What follows are calculated mean nearest-neighbour distances for 11 crystals that contain boron. I did the calculations in VASP 6.6.1 at the PBEsol level. I added the mean atomic mass for comparison, but it comes straight from the formula rather than from the calculations.

| crystal | structure | mean nearest-neighbour distance (Å) | mean atomic mass (u) |
|---|---|---|---|
| Ga3BSb3N | Cm | 2.13 | 74.9 |
| In6BAs2P5 | I4mm | 2.48 | 71.7 |
| Ti2Ta4NbVB8 | C2/m | 2.23 | 65.6 |
| Y3Ni13B2 | P6/mmm | 2.30 | 58.4 |
| GaBAs2 | R-3m | 2.40 | 57.6 |
| Ni2BC | Pmma | 1.83 | 35.1 |
| AlFe2B2 | Cmmm | 2.00 | 32.1 |
| TiB | P4/mmm | 2.40 | 29.3 |
| MnMoB8 | P2/m | 1.82 | 23.7 |
| Sc2B3N5 | R3m | 1.68 | 19.2 |
| Al3BN4 | Cm | 1.73 | 18.5 |

As far as I can see, mean atomic mass and mean nearest-neighbour distance tend to rise together here. An exception I noticed is Ga3BSb3N: its mean atomic mass of 74.9 u is above the 57.6 u of GaBAs2, but its mean nearest-neighbour distance, 2.13 Å, is smaller than the 2.40 Å I get for GaBAs2. The spread in mean nearest-neighbour distance is set by In6BAs2P5, at 2.48 Å, and Sc2B3N5, at 1.68 Å.